Below are the minimum direct gaps of 12 crystals of space group P4/mbm. None of these numbers are measured. They come from HSE06@PBE calculations done in GPAW 26.7.0. The atomic positions and cell shapes were taken from a prior PBEsol relaxation. The mean atomic mass is listed for reference. It is fixed by the formula rather than computed.

| crystal | minimum direct gap (eV) | mean atomic mass (u) |
|---|---|---|
| Cs2ClF | 6.267 | 80.1 |
| SrHfO3 | 5.705 | 62.8 |
| Cs2BrF | 5.257 | 91.2 |
| LiTaO3 | 4.554 | 47.2 |
| NaTaO3 | 4.548 | 50.4 |
| Cs2IF | 4.159 | 102.9 |
| LiNbO3 | 4.003 | 29.6 |
| AgNbO3 | 2.795 | 49.8 |
| Sr2GaSbO6 | 2.376 | 46.3 |
| MoTeO6 | 1.946 | 39.9 |
| CsPbI3 | 1.878 | 144.2 |
| WSe3 | 1.434 | 105.2 |

The minimum direct gap is largest for Cs2ClF, with 6.267 eV, and smallest for WSe3, with 1.434 eV. The mean atomic mass does not say much about the minimum direct gap here. The two do not follow any clear pattern.